**Density of states near the Fermi level, change in volume per atom, maximum atomic spin moment and distance to the site's neighbours for point defects in crystals that contain palladium**

The table below covers 11 point defects in crystals that contain palladium. For each one it gives the density of states near the Fermi level, change in volume per atom, maximum atomic spin moment and distance to the site's neighbours as I computed them with PBEsol in the unnamed code.

```json
[
  {"crystal": "Fe3Co5Pd2", "crystal structure": "P3m1", "defect": "11.1% Al", "DOS within 0.4 eV of the Fermi level (states/eV per atom)": 1.234, "change in volume (%)": 0.195, "max. spin moment of an atom (μB)": 2.640, "mean distance to neighbours (Å)": 2.569},
  {"crystal": "Ni5Pd3", "crystal structure": "Pm", "defect": "16.7% Co", "DOS within 0.4 eV of the Fermi level (states/eV per atom)": 1.566, "change in volume (%)": -2.362, "max. spin moment of an atom (μB)": 1.929, "mean distance to neighbours (Å)": 2.595},
  {"crystal": "MnFeNi4Pd2", "crystal structure": "Pm", "defect": "25% Pt", "DOS within 0.4 eV of the Fermi level (states/eV per atom)": 0.831, "change in volume (%)": 0.308, "max. spin moment of an atom (μB)": 3.549, "mean distance to neighbours (Å)": 2.597},
  {"crystal": "MnNi4Pd2Pt", "crystal structure": "P4mm", "defect": "Ir-doped, cell of 32 atoms", "DOS within 0.4 eV of the Fermi level (states/eV per atom)": 1.371, "change in volume (%)": -0.228, "max. spin moment of an atom (μB)": 3.268, "mean distance to neighbours (Å)": 2.598},
  {"crystal": "Fe3NiPdPt", "crystal structure": "Amm2", "defect": "Co-doped, cell of 36 atoms", "DOS within 0.4 eV of the Fermi level (states/eV per atom)": 0.749, "change in volume (%)": -0.138, "max. spin moment of an atom (μB)": 2.875, "mean distance to neighbours (Å)": 2.605},
  {"crystal": "MnPd", "crystal structure": "CsCl type", "defect": "Fe-doped, cell of 32 atoms", "DOS within 0.4 eV of the Fermi level (states/eV per atom)": 0.711, "change in volume (%)": -0.329, "max. spin moment of an atom (μB)": 3.866, "mean distance to neighbours (Å)": 2.621},
  {"crystal": "LiMnPd2", "crystal structure": "Heusler", "defect": "Sn-doped, cell of 32 atoms", "DOS within 0.4 eV of the Fermi level (states/eV per atom)": 0.358, "change in volume (%)": 2.106, "max. spin moment of an atom (μB)": 3.797, "mean distance to neighbours (Å)": 2.682},
  {"crystal": "MnPd2", "crystal structure": "Pnma", "defect": "Co-doped, cell of 24 atoms", "DOS within 0.4 eV of the Fermi level (states/eV per atom)": 0.721, "change in volume (%)": -0.789, "max. spin moment of an atom (μB)": 3.748, "mean distance to neighbours (Å)": 2.696},
  {"crystal": "Ti2PdPt9", "crystal structure": "P4/mmm", "defect": "Co-doped, cell of 24 atoms", "DOS within 0.4 eV of the Fermi level (states/eV per atom)": 0.777, "change in volume (%)": -1.163, "max. spin moment of an atom (μB)": 1.318, "mean distance to neighbours (Å)": 2.700},
  {"crystal": "PdPt2", "crystal structure": "I4/mmm", "defect": "Co-doped, cell of 27 atoms", "DOS within 0.4 eV of the Fermi level (states/eV per atom)": 1.495, "change in volume (%)": -0.801, "max. spin moment of an atom (μB)": 2.171, "mean distance to neighbours (Å)": 2.718},
  {"crystal": "MnInPd2Rh2", "crystal structure": "Pm", "defect": "12.5% Au", "DOS within 0.4 eV of the Fermi level (states/eV per atom)": 0.874, "change in volume (%)": 0.748, "max. spin moment of an atom (μB)": 3.544, "mean distance to neighbours (Å)": 2.768}
]
```

I see a tendency for a higher density of states near the Fermi level to come with a smaller maximum atomic spin moment, with a few entries that don't follow it. It doesn't hold for every pair. For Ir-doped MnNi4Pd2Pt I get a density of states near the Fermi level of 1.371 states/eV per atom and a maximum atomic spin moment of 3.268 μB, for Co-doped Ti2PdPt9 a density of states near the Fermi level of 0.777 states/eV per atom and a maximum atomic spin moment of 1.318 μB, so Ir-doped MnNi4Pd2Pt has the higher density of states near the Fermi level but its maximum atomic spin moment is larger.